The table below lists the surface energy and band gap of 14 films that contain antimony, as calculated with PBE in the unnamed plane-wave code.

```
crystal	crystal structure	film	surface energy (J/m²)	band gap (eV)
CrSb(10-10)	NiAs type	13.9 Å	0.914	0.0
Mn2AlSb(100)	P2_1	14.8 Å	0.849	0.0
La4BiSb(100)	I4mm	9.4 Å	0.764	0.0
CrSb2(010)	Pnnm	3.4 Å	0.674	0.0
Al2Ga2SbAs3(11-20)	R3m	6.2 Å	0.591	0.3
PtSb2(10-10)	P-3m1	3.5 Å	0.582	0.0
KSbO3(11-20)	R-3	8.2 Å	0.568	2.2
CaSb2(010)	P2_1/m	4.3 Å	0.473	0.0
Ga6Sb3AsP2(10-10)	P31m	6.2 Å	0.413	0.5
ZnSiSb2(11-20)	R3m	10.7 Å	0.403	0.0
InSb(100)	I-4m2	11.9 Å	0.297	0.0
InAu2Sb(010)	P2_1/m	8.6 Å	0.284	0.0
Na6BiSb(11-20)	P-6m2	5.4 Å	0.265	0.4
ScSb3Te2Se(11-20)	R3m	6.2 Å	0.108	0.0
```

Of the crystals in the table, CrSb(10-10) has the highest surface energy, at 0.914 J/m², and ScSb3Te2Se(11-20) the lowest, at 0.108 J/m². Within this set of crystals, the band gap gives no reliable indication of the surface energy.